Using UPET 0.3.1 and PET-OMAD-S, the minimum optical phonon frequency, lattice parameter b and Young's modulus were calculated for 7 crystals of space group P2_1/m that contain silicon, as listed in the table below.

| crystal | min. optical phonon at Γ (cm⁻¹) | b (Å) | Young's modulus (GPa) |
|---|---|---|---|
| ZrTiSi2 | 159.6 | 3.686 | 228.5 |
| PdPtSi2 | 59.2 | 3.549 | 168.7 |
| Ti2SiC | 185.9 | 3.030 | 237.8 |
| TiPtSi2 | 102.2 | 3.723 | 182.9 |
| Zr2SiGe | 124.0 | 3.814 | 198.5 |
| Si2CN4 | 124.9 | 2.758 | 323.1 |
| Si2SnN4 | 92.5 | 3.061 | 168.4 |

Of all the crystals listed, Ti2SiC comes out with the highest minimum optical phonon frequency (185.9 cm⁻¹), while PdPtSi2 has the lowest (59.2 cm⁻¹). As a rule, the minimum optical phonon frequency and the Young's modulus go up together here, though not in every case. ZrTiSi2 does not fit this tendency. Its minimum optical phonon frequency is higher than that of Si2CN4 (159.6 cm⁻¹ against 124.9 cm⁻¹), yet its Young's modulus is lower (228.5 GPa against 323.1 GPa). With a minimum optical phonon frequency of 124.0 cm⁻¹, Zr2SiGe is very close to Si2CN4 at 124.9 cm⁻¹. In Young's modulus, however, the two are well apart, at 198.5 GPa and 323.1 GPa. Splitting the table helps here: 3 crystals contain titanium, with a mean minimum optical phonon frequency of 149.2 cm⁻¹, against 100.2 cm⁻¹ for the others.